# Substitution energy, maximum gap near the Fermi level and change in volume per atom of bromine-doped crystals

All 11 bromine-doped crystals in the table were run with PBE+D3(BJ) in the unnamed code, and the columns give substitution energy, maximum gap near the Fermi level and change in volume per atom.

\begin{tabular}{lrrrrr}
\hline
crystal & crystal structure & defect & substitution energy (eV) & max. gap near the Fermi level (eV) & change in volume (\%) \\
\hline
MnPbI4 & R-3m & Br-doped, cell of 24 atoms & -0.2 & 1.33 & -0.961 \\
BiSbTeSe2 & R3m & Br-doped, cell of 35 atoms & -0.1 & 0.36 & 0.730 \\
SnS2 & CdI2 type & Br-doped, +1.6\% biaxial strain in the (0001) plane, cell of 27 atoms & 0.0 & 1.12 & 2.277 \\
CaCl2 & R-3m & Br-doped, cell of 48 atoms & 0.4 & 5.09 & 0.598 \\
Ga2In2TeSe3 & Cm & Br-doped, +1\% biaxial strain in the (100) plane, cell of 32 atoms & 0.6 & 0.30 & 0.442 \\
SiSeS & Pban & Br-doped, cell of 48 atoms & 0.7 & 0.74 & 1.055 \\
GaSe & R3m & Br-doped, +2\% biaxial strain in the (0001) plane, cell of 28 atoms & 1.0 & 0.39 & 0.147 \\
Mo4TeSe4S3 & Cm & Br-doped, cell of 24 atoms & 1.0 & 0.37 & -0.004 \\
MoSeS & R3m & Br-doped, −3\% biaxial strain in the (0001) plane, cell of 36 atoms & 1.5 & 0.79 & 0.996 \\
WMoS4 & P-3m1 & Br-doped, cell of 48 atoms & 2.0 & 0.49 & 0.405 \\
WSeS & C2/m & Br-doped, cell of 24 atoms & 2.0 & 0.63 & 0.696 \\
\hline
\end{tabular}

There's no obvious connection between substitution energy and maximum gap near the Fermi level in these numbers. For the 7 entries that contain selenium, the mean maximum gap near the Fermi level comes to 0.51 eV. The remaining crystals average 2.01 eV.

Each defect is neutral, and the energies assume atoms are exchanged with the pure elements.